The table below lists the band gap, effective hole mass and effective electron mass of 6 crystals that contain selenium. All values were calculated with HISS+SOC in the unnamed code. For the relaxation of the crystal structures, HSE06 was used, a different method from the one behind these values.

| crystal | band gap (eV) | hole mass (mₑ) | electron mass (mₑ) |
|---|---|---|---|
| MgSe (zinc blende) | 3.9 | 0.53 | 0.21 |
| Cu4SeC4S3N4 (R3m) | 3.9 | 0.63 | 0.50 |
| SrAgBiSe3 (P2_1/m) | 1.1 | 0.82 | 0.30 |
| GaCdSbSe (R3m) | 1.0 | 0.12 | 0.08 |
| Ag2SnTe2Se (Cmc2_1) | 0.7 | 0.20 | 0.10 |
| Zn4CdTeSe4 (R3m) | 0.6 | 0.29 | 0.13 |

The effective electron mass and the effective hole mass seem to follow each other: in most cases, a crystal with a larger effective electron mass also has a larger effective hole mass. Cu4SeC4S3N4 and SrAgBiSe3 go against this tendency. Cu4SeC4S3N4 has the larger effective electron mass of the two (0.50 mₑ against 0.30 mₑ), but its effective hole mass (0.63 mₑ) is smaller than that of SrAgBiSe3 (0.82 mₑ). The effective electron mass ranges from 0.08 mₑ for GaCdSbSe up to 0.50 mₑ for Cu4SeC4S3N4.